Using VASP with PBE+D3(BJ), the density, formation energy and volume per atom were calculated for 14 crystals of space group Imm2. The table below shows what came out. The mean atomic mass is not a result of the calculations. It follows directly from the chemical formula.

\begin{tabular}{lrrrr}
\hline
crystal & density (g/cm³) & formation energy (eV/atom) & mean atomic mass (u) & volume per atom (Å³) \\
\hline
AlB3As4 & 3.9 & 0.56 & 45 & 19.033 \\
W3MoSe2S6 & 7.7 & -0.86 & 83 & 18.032 \\
InB7P8 & 2.7 & 0.35 & 27 & 16.750 \\
VMo3S8 & 4.9 & -1.00 & 50 & 16.967 \\
TiMo3S8 & 4.7 & -1.04 & 49 & 17.383 \\
VBrClO & 3.9 & -1.58 & 46 & 19.518 \\
ReMo3S8 & 5.9 & -0.85 & 61 & 17.155 \\
ScB7N8 & 2.5 & -0.72 & 15 & 9.500 \\
NbW3Se8 & 8.8 & -0.62 & 106 & 20.108 \\
ReW2MoS8 & 7.3 & -0.82 & 76 & 17.280 \\
Mo3SnS8 & 5.0 & -0.66 & 55 & 18.532 \\
NbWMo2S8 & 5.7 & -1.03 & 60 & 17.558 \\
WSn3S8 & 5.2 & -0.32 & 66 & 21.233 \\
ReWMo2S8 & 6.6 & -0.84 & 68 & 17.173 \\
\hline
\end{tabular}

Of all the crystals in the table, NbW3Se8 has the highest density, at 8.8 g/cm³, and ScB7N8 has the lowest density, at 2.5 g/cm³. As a rule, crystals with a higher density also have a higher mean atomic mass, though the rule does not hold in every case. One exception is given by ReMo3S8 and WSn3S8, with values of density of 5.9 g/cm³ and 5.2 g/cm³ and values of mean atomic mass of 61 u and 66 u. Here the crystal with the higher density, ReMo3S8, has the lower mean atomic mass. At first it may seem odd that WSn3S8 is less dense than ReMo3S8 while having heavier atoms. The explanation lies in the space each atom occupies: 21.233 Å³ in WSn3S8 against 17.155 Å³ in ReMo3S8. Since density is mean atomic mass over volume per atom, this is enough to make WSn3S8 the less dense crystal. On average, the density is 3.0 g/cm³ for the 3 crystals that contain boron and 6.0 g/cm³ for all the others. One point to remember is that some of these crystals exist only on paper. Calculations of this kind do not show whether they can all be made.